The table below lists the mean nearest-neighbour distance and bulk modulus of 8 crystals that contain selenium, which I calculated with PBE in GPAW.

```
crystal,structure,mean nearest-neighbour distance (Å),bulk modulus (GPa)
Si2Se3S,C2,2.239,20.8
Na3Li4AgSe4,P-43m,2.771,31.8
MgCd3Te2Se2,P3m1,2.728,38.0
Cd2HgSe3,P3m1,2.686,44.6
Sn2TeSe,R-3m,3.078,44.7
CaY2Se4,spinel,2.841,48.2
ZnSe,zinc blende,2.482,57.2
AlInSe3,R32,2.621,63.5
```

I get the highest bulk modulus for AlInSe3, at 63.5 GPa, and the lowest bulk modulus for Si2Se3S, at 20.8 GPa. I see no clear relation between bulk modulus and mean nearest-neighbour distance in this table.